**Data brief: mean nearest-neighbour distance, maximum zone-centre phonon frequency without LO shift, formation energy and density of crystals that contain scandium**

The mean nearest-neighbour distance, maximum zone-centre phonon frequency without LO shift, formation energy and density of 12 crystals that contain scandium were computed at the PET-OMAD-S level with UPET. The table below gives the results.

```json
[
  {"crystal": "YScB4N6", "structure": "Cm", "mean nearest-neighbour distance (Å)": 1.6736, "max. phonon at Γ, no LO shift (cm⁻¹)": 1067.38, "formation energy (eV/atom)": -1.304, "density (g/cm³)": 4.5},
  {"crystal": "ScTaB4", "structure": "Pmmm", "mean nearest-neighbour distance (Å)": 1.9981, "max. phonon at Γ, no LO shift (cm⁻¹)": 817.96, "formation energy (eV/atom)": -0.921, "density (g/cm³)": 8.1},
  {"crystal": "YScGa2N4", "structure": "P4/mmm", "mean nearest-neighbour distance (Å)": 2.1782, "max. phonon at Γ, no LO shift (cm⁻¹)": 669.11, "formation energy (eV/atom)": -0.898, "density (g/cm³)": 6.0},
  {"crystal": "YScN2", "structure": "P3m1", "mean nearest-neighbour distance (Å)": 2.2238, "max. phonon at Γ, no LO shift (cm⁻¹)": 550.25, "formation energy (eV/atom)": -1.792, "density (g/cm³)": 4.5},
  {"crystal": "Sc4TeSeC2", "structure": "R3m", "mean nearest-neighbour distance (Å)": 2.2634, "max. phonon at Γ, no LO shift (cm⁻¹)": 672.16, "formation energy (eV/atom)": -0.542, "density (g/cm³)": 3.9},
  {"crystal": "YScN2", "structure": "C2", "mean nearest-neighbour distance (Å)": 2.2731, "max. phonon at Γ, no LO shift (cm⁻¹)": 616.39, "formation energy (eV/atom)": -1.934, "density (g/cm³)": 5.3},
  {"crystal": "YScAl2P4", "structure": "R-3m", "mean nearest-neighbour distance (Å)": 2.5791, "max. phonon at Γ, no LO shift (cm⁻¹)": 358.59, "formation energy (eV/atom)": -0.931, "density (g/cm³)": 3.6},
  {"crystal": "ScTaAlAs", "structure": "Pmmn", "mean nearest-neighbour distance (Å)": 2.5960, "max. phonon at Γ, no LO shift (cm⁻¹)": 339.45, "formation energy (eV/atom)": -0.379, "density (g/cm³)": 7.3},
  {"crystal": "K2ScTlCl6", "structure": "P4/mmm", "mean nearest-neighbour distance (Å)": 2.7466, "max. phonon at Γ, no LO shift (cm⁻¹)": 367.41, "formation energy (eV/atom)": -1.686, "density (g/cm³)": 2.8},
  {"crystal": "ScInSe2", "structure": "I4/mcm", "mean nearest-neighbour distance (Å)": 2.7669, "max. phonon at Γ, no LO shift (cm⁻¹)": 317.26, "formation energy (eV/atom)": -0.997, "density (g/cm³)": 5.1},
  {"crystal": "CsScSe2", "structure": "R-3m", "mean nearest-neighbour distance (Å)": 2.9144, "max. phonon at Γ, no LO shift (cm⁻¹)": 268.79, "formation energy (eV/atom)": -1.610, "density (g/cm³)": 5.0},
  {"crystal": "LaScSi", "structure": "I4/mmm", "mean nearest-neighbour distance (Å)": 2.9504, "max. phonon at Γ, no LO shift (cm⁻¹)": 306.39, "formation energy (eV/atom)": -0.610, "density (g/cm³)": 4.8}
]
```

- LaScSi had the largest mean nearest-neighbour distance, at 2.9504 Å, and YScB4N6 the smallest, at 1.6736 Å.
- In general, the mean nearest-neighbour distance was smaller where the maximum zone-centre phonon frequency without LO shift was higher.
- Sc4TeSeC2 and YScGa2N4 went against this tendency. Sc4TeSeC2 had the higher maximum zone-centre phonon frequency without LO shift (672.16 cm⁻¹ against 669.11 cm⁻¹), yet its mean nearest-neighbour distance (2.2634 Å) was larger than that of YScGa2N4 (2.1782 Å).